# Crystals that contain selenium: calculated density, minimum optical phonon frequency and minimum direct gap

We computed the density, minimum optical phonon frequency and minimum direct gap of 13 crystals that contain selenium with PBE in CP2K. The values are listed below.

<table>
<tr><th>crystal</th><th>structure</th><th>density (g/cm³)</th><th>min. optical phonon at Γ (cm⁻¹)</th><th>minimum direct gap (eV)</th></tr>
<tr><td>LiSbSe2</td><td>Cm</td><td>4.84</td><td>38.19</td><td>0.175</td></tr>
<tr><td>Zr2HfTiSe8</td><td>P-42m</td><td>6.10</td><td>−45.68</td><td>0.208</td></tr>
<tr><td>ZrHfSe4</td><td>P-4m2</td><td>6.70</td><td>−47.21</td><td>0.362</td></tr>
<tr><td>ZrSe2</td><td>P4_2/nmc</td><td>5.65</td><td>−49.07</td><td>0.514</td></tr>
<tr><td>KNbSe3</td><td>R3m</td><td>4.30</td><td>43.69</td><td>0.604</td></tr>
<tr><td>AlGaCu2Se4</td><td>P-3m1</td><td>4.79</td><td>−27.03</td><td>0.664</td></tr>
<tr><td>ZrHfSi2Se8</td><td>I-4m2</td><td>5.25</td><td>−45.25</td><td>0.698</td></tr>
<tr><td>ZrZnCu2Se4</td><td>I-42m</td><td>5.19</td><td>37.44</td><td>0.724</td></tr>
<tr><td>KSe3Br</td><td>R3m</td><td>3.23</td><td>−31.93</td><td>1.032</td></tr>
<tr><td>AlBiSe3</td><td>R3c</td><td>6.04</td><td>48.12</td><td>1.066</td></tr>
<tr><td>LiYSeO</td><td>P3m1</td><td>4.11</td><td>87.80</td><td>1.856</td></tr>
<tr><td>CaY2Se4</td><td>spinel</td><td>4.07</td><td>45.76</td><td>2.173</td></tr>
<tr><td>Ca2SeS</td><td>P-6m2</td><td>2.58</td><td>100.89</td><td>2.806</td></tr>
</table>

The highest minimum optical phonon frequency in the table belongs to Ca2SeS, with 100.89 cm⁻¹, and the lowest minimum optical phonon frequency to ZrSe2, with −49.07 cm⁻¹. Looking down the table, one sees that the minimum direct gap mostly follows the minimum optical phonon frequency: crystals with a higher minimum optical phonon frequency usually have a larger minimum direct gap.

A comparison of LiSbSe2 with ZrHfSi2Se8 runs against this tendency: LiSbSe2 has a higher minimum optical phonon frequency (38.19 cm⁻¹ against −45.25 cm⁻¹), and yet its minimum direct gap, 0.175 eV, is smaller than the 0.698 eV of ZrHfSi2Se8. Averaged over the 3 crystals that contain hafnium, the minimum optical phonon frequency is −46.05 cm⁻¹. For the others, the mean is 29.39 cm⁻¹. The frequencies below zero in the table are imaginary frequencies, written with a minus sign by convention. They tell us that the structure is not stable in the form in which it was computed.